### Films with (001) faces that contain oxygen: surface energy and band gap

Listed below are 19 films with (001) faces that contain oxygen together with their surface energy and band gap. The values come from PBEsol calculations performed in Quantum ESPRESSO.

```
crystal       crystal structure    film  surface energy (J/m²)  band gap (eV)
IrO2(001)              I4_1/amd   7.2 Å                   1.48            0.0
Ba2CuO3(001)               Immm  12.9 Å                   0.43            0.0
SbO2(001)                  C2/c  11.7 Å                   1.27            0.0
GeSnO4(001)             P-42_1m   6.1 Å                   1.18            1.4
LiGaO2(001)            I4_1/amd   8.5 Å                   1.15            1.5
Bi2SO2(001)                Pnnm   7.6 Å                   0.58            1.6
TaNO(001)                  C2/m   6.4 Å                   1.29            1.9
SiO2(001)                  C2/c  10.3 Å                   2.17            2.0
TaInO4(001)                P2/c   7.8 Å                   1.48            2.7
LiNbO3(001)                C2/c   9.8 Å                   2.27            2.8
TaAlO4(001)                P2/c   7.3 Å                   1.70            3.0
ZrTiO4(001)              I4_1/a  10.4 Å                   1.06            3.1
SrHfO3(001)                Pnma   5.7 Å                   1.24            3.3
CaMoO4(001)              I4_1/a  11.3 Å                   0.48            3.3
CdSe2O5(001)               C2/c   5.2 Å                   0.21            3.3
ScAlO3(001)                Pnma   7.4 Å                   1.82            3.7
ZrO2(001)              P4_2/mnm   9.7 Å                   1.66            3.8
LaNbO4(001)              I4_1/a   5.7 Å                   0.70            4.2
BeO(001)               P4_2/mnm   9.4 Å                   1.91            5.5
```

Of all entries, LiNbO3(001) shows the highest surface energy (2.27 J/m²). At the other end stands CdSe2O5(001), with 0.21 J/m². Within this table, knowing the surface energy of a crystal gives little indication of its band gap.